# Calculated change in volume per atom, distance to the site's neighbours and density of states near the Fermi level for germanium-doped crystals

For 8 germanium-doped crystals, change in volume per atom, distance to the site's neighbours and density of states near the Fermi level were calculated with PBEsol, using VASP 6.6.1. The table gives the results.

| crystal | crystal structure | defect | change in volume (%) | mean distance to neighbours (Å) | DOS within 0.4 eV of the Fermi level (states/eV per atom) |
|---|---|---|---|---|---|
| NbMoAs2 | P-3m1 | Ge-doped, cell of 32 atoms | -0.04 | 2.599 | 0.46 |
| K2AgBiSb2 | P-4m2 | Ge-doped, cell of 24 atoms | -1.11 | 2.723 | 0.22 |
| TiSb2 | I4/mcm | Ge-doped, cell of 24 atoms | -1.29 | 2.841 | 0.42 |
| AlFe2O4 | spinel | Ge-doped, cell of 28 atoms | 0.67 | 1.786 | 0.43 |
| LaMg4Si3 | P4/mmm | Ge-doped, cell of 32 atoms | 0.21 | 2.727 | 0.32 |
| Pt2Si | I4/mmm | Ge-doped, cell of 24 atoms | 0.91 | 2.514 | 0.27 |
| Ti2TaNbSi4 | Pmmm | Ge-doped, cell of 32 atoms | 0.52 | 2.824 | 0.51 |
| Si4PbC5 | R3m | Ge-doped, cell of 40 atoms | 0.67 | 1.997 | 0.04 |

0.91 % for Ge-doped Pt2Si is the largest change in volume per atom listed. The smallest is -1.29 %, for Ge-doped TiSb2. Sorting by change in volume per atom brings out an inverse trend. A larger change in volume per atom generally means a smaller distance to the site's neighbours. The tendency does not always hold. For Ge-doped Ti2TaNbSi4, the change in volume per atom is larger than for Ge-doped NbMoAs2 (0.52 % against -0.04 %), and still its distance to the site's neighbours is larger (2.824 Å against 2.599 Å). Split the table into the 4 crystals that contain silicon and the rest. The mean change in volume per atom is 0.58 % in the first group and -0.44 % in the second.